For 8 crystals of space group C2, we calculated the mean nearest-neighbour distance and Young's modulus. The calculations used PBEsol and were carried out in VASP.

| crystal | mean nearest-neighbour distance (Å) | Young's modulus (GPa) |
|---|---|---|
| Ta4AsP3 | 2.5189 | 309.5 |
| ScInSi2O7 | 1.7202 | 176.6 |
| LaYNb2O8 | 1.9633 | 160.7 |
| CsRb3O4 | 2.1537 | 24.9 |
| Nb6As5P | 2.5701 | 254.8 |
| Cd2Sn2AsP3 | 2.5399 | 74.1 |
| Si2CO6 | 1.4878 | 147.2 |
| LiCu4BiO4 | 1.8837 | 53.7 |

The mean nearest-neighbour distance spans a range from 1.4878 Å for Si2CO6 to 2.5701 Å for Nb6As5P. Knowing the mean nearest-neighbour distance of a crystal here says little about its Young's modulus. Take Nb6As5P and Cd2Sn2AsP3. Their mean nearest-neighbour distance is almost equal, at 2.5701 Å and 2.5399 Å. Yet the Young's modulus is 254.8 GPa for one and 74.1 GPa for the other.